### Lattice parameter b, band gap, volume per atom and effective electron mass in crystals of space group Amm2 that contain oxygen, calculated values

AM05 calculations in SIESTA 5.4.2 supply the lattice parameter b, band gap, volume per atom and effective electron mass for the 10 crystals of space group Amm2 that contain oxygen of this table.

<table>
<tr><th>crystal</th><th>b (Å)</th><th>band gap (eV)</th><th>volume per atom (Å³)</th><th>electron mass (mₑ)</th></tr>
<tr><td>TaPb2SbO6</td><td>6.15</td><td>0.55</td><td>16.14</td><td>0.52</td></tr>
<tr><td>BaSrZr2O6</td><td>8.27</td><td>3.12</td><td>14.41</td><td>0.53</td></tr>
<tr><td>NbSn2BiO6</td><td>6.46</td><td>2.15</td><td>17.02</td><td>0.57</td></tr>
<tr><td>SrTiO3</td><td>5.52</td><td>1.85</td><td>11.90</td><td>0.57</td></tr>
<tr><td>KLaHf2O6</td><td>5.77</td><td>3.39</td><td>13.77</td><td>0.58</td></tr>
<tr><td>CaTiO3</td><td>5.44</td><td>2.16</td><td>11.50</td><td>0.67</td></tr>
<tr><td>BaTiO3</td><td>5.69</td><td>2.14</td><td>12.88</td><td>0.71</td></tr>
<tr><td>PbTiO3</td><td>5.60</td><td>1.93</td><td>12.39</td><td>0.78</td></tr>
<tr><td>Ca2NbBiO6</td><td>6.01</td><td>3.11</td><td>21.17</td><td>0.95</td></tr>
<tr><td>Sr2NbBiO6</td><td>6.18</td><td>3.28</td><td>23.16</td><td>2.07</td></tr>
</table>

A larger lattice parameter b mostly goes with a larger volume per atom. BaSrZr2O6 has a larger lattice parameter b than Ca2NbBiO6 (8.27 Å against 6.01 Å). Its volume per atom, at 14.41 Å³, is nevertheless smaller than the 21.17 Å³ of Ca2NbBiO6. The lattice parameter b increases steadily along CaTiO3 5.44 Å, SrTiO3 5.52 Å, BaTiO3 5.69 Å, where only one element changes down its group.